# Elastic constant C13, elastic constant C44, maximum zone-centre phonon frequency without LO shift and Young's modulus of crystals that contain indium

Using VASP with PBEsol, elastic constant C13, elastic constant C44, maximum zone-centre phonon frequency without LO shift and Young's modulus were calculated for 6 crystals that contain indium. The table gives the results.

```
crystal     structure  C13 (GPa)  C44 (GPa)  max. phonon at Γ, no LO shift (cm⁻¹)  Young's modulus (GPa)
InTlTe2        I4/mcm      16.73      16.98                                 182.9                     39
In5SbAs4        I-4m2      41.65      31.94                                 217.3                     64
Ga4InAs5        I-4m2      48.46      48.78                                 268.3                     97
Lu2GaInO6       P-6m2     130.72      81.59                                 685.7                    182
Sc3Al2InN6       P3m1      96.75     133.51                                 698.5                    354
InBAsN           P3m1      47.65      40.12                                 913.9                    165
```

A higher elastic constant C44 tends to come with a higher elastic constant C13 in this set. Not every pair fits. Sc3Al2InN6 has 133.51 GPa for the elastic constant C44 and Lu2GaInO6 has 81.59 GPa, but the elastic constant C13 of Sc3Al2InN6 (96.75 GPa) is lower than that of Lu2GaInO6 (130.72 GPa). Averaged over the 3 crystals that contain arsenic, the elastic constant C13 is 45.92 GPa, against 81.40 GPa for the rest.